Young's modulus and lattice parameter c of selected crystals of the NiAs type

Here are Young's modulus and lattice parameter c of 7 crystals of the NiAs type. Every number comes from a PET-OMAD-S calculation in UPET 0.3.1.

```json
[
  {"crystal": "PdSi", "Young's modulus (GPa)": 109.5, "c (Å)": 5.4046},
  {"crystal": "GaN", "Young's modulus (GPa)": 165.9, "c (Å)": 5.0445},
  {"crystal": "SnTe", "Young's modulus (GPa)": 32.5, "c (Å)": 7.6575},
  {"crystal": "CdAs", "Young's modulus (GPa)": 35.9, "c (Å)": 5.9160},
  {"crystal": "ZrSi", "Young's modulus (GPa)": 111.2, "c (Å)": 6.9638},
  {"crystal": "SiGe", "Young's modulus (GPa)": 73.9, "c (Å)": 5.8301},
  {"crystal": "PtSi", "Young's modulus (GPa)": 152.9, "c (Å)": 5.2812}
]
```

The highest Young's modulus in the table belongs to GaN (165.9 GPa), the lowest to SnTe (32.5 GPa). As Young's modulus goes up, lattice parameter c mostly goes down: entries with a higher Young's modulus usually show a smaller lattice parameter c. ZrSi and SiGe do not fit the tendency. The Young's modulus of ZrSi is higher (111.2 GPa against 73.9 GPa), while its lattice parameter c is larger (6.9638 Å against 5.8301 Å). With Young's modulus at 109.5 GPa and 111.2 GPa, PdSi and ZrSi are almost equal there, yet their lattice parameter c differs: 5.4046 Å against 6.9638 Å.